## Bulk modulus, volume per atom and Debye temperature for crystals of four elements

We calculated the bulk modulus, volume per atom and Debye temperature of 8 crystals of four elements with PET-MAD-S 1.6, using UPET, and the results are listed below. The mean atomic mass does not come out of the calculations but follows from the chemical formula.

| crystal | structure | bulk modulus (GPa) | volume per atom (Å³) | mean atomic mass (u) | elastic Debye temperature (K) |
|---|---|---|---|---|---|
| Sc2AlGa3N6 | P3m1 | 238 | 9.81 | 34.18 | 755.21 |
| Y2Sc4InN7 | R3m | 175 | 12.40 | 40.75 | 689.49 |
| Zr2HfMoF12 | R-3m | 85 | 17.96 | 42.80 | 353.04 |
| Al2Ga4AsP5 | Pmm2 | 76 | 20.73 | 46.89 | 425.68 |
| Cs2MgZnF6 | Fm-3m | 74 | 14.85 | 46.95 | 352.34 |
| Mg4TeSeS2 | P3m1 | 48 | 26.06 | 45.99 | 280.04 |
| ZnCdHgTe3 | P1 | 41 | 32.86 | 126.86 | 166.51 |
| Sn8Pb2Te5Se5 | Cm | 32 | 30.84 | 119.85 | 178.70 |

If you compare pairs of crystals, the one with the higher Debye temperature mostly also has the higher bulk modulus. The tendency does not hold for Al2Ga4AsP5 and Zr2HfMoF12. The Debye temperature of Al2Ga4AsP5 is 425.68 K and that of Zr2HfMoF12 is 353.04 K, but the bulk modulus of Al2Ga4AsP5 (76 GPa) is lower than that of Zr2HfMoF12 (85 GPa). Taking only the 3 crystals that contain tellurium, the mean Debye temperature comes to 208.42 K. The rest of the table gives 515.15 K.